Calculated maximum atomic spin moment, volume per atom, density and degree of spin polarisation near the Fermi level for crystals of two elements

Below you'll find maximum atomic spin moment, volume per atom, density and degree of spin polarisation near the Fermi level for 6 crystals of two elements. These are calculated values. I used the unnamed code with LDA.

| crystal | structure | max. spin moment of an atom (μB) | volume per atom (Å³) | density (g/cm³) | degree of spin polarisation (%) |
|---|---|---|---|---|---|
| GaNi3 | Cu3Au type | 0.18 | 10.62 | 9.61 | 18.7 |
| Mn3Ge | P6_3/mmc | 1.20 | 11.04 | 8.93 | 52.2 |
| MnAl | CsCl type | 1.68 | 11.95 | 5.69 | 81.6 |
| Mn3Sn | P6_3/mmc | 1.37 | 12.75 | 9.23 | 66.0 |
| NiPt2 | fluorite | 0.57 | 14.85 | 16.74 | 11.1 |
| MnSe | rock salt | 3.62 | 16.75 | 6.64 | 34.1 |

Density and maximum atomic spin moment tend to go opposite ways. Where the density is higher, the maximum atomic spin moment is usually smaller. Compare Mn3Sn with Mn3Ge. Mn3Sn has a higher density (9.23 g/cm³ against 8.93 g/cm³). Its maximum atomic spin moment, though, is larger: 1.37 μB against 1.20 μB. For density, NiPt2 is at the top with 16.74 g/cm³. MnAl is at the bottom with 5.69 g/cm³. LDA usually gives volumes slightly smaller than measured. So the densities come out slightly too high.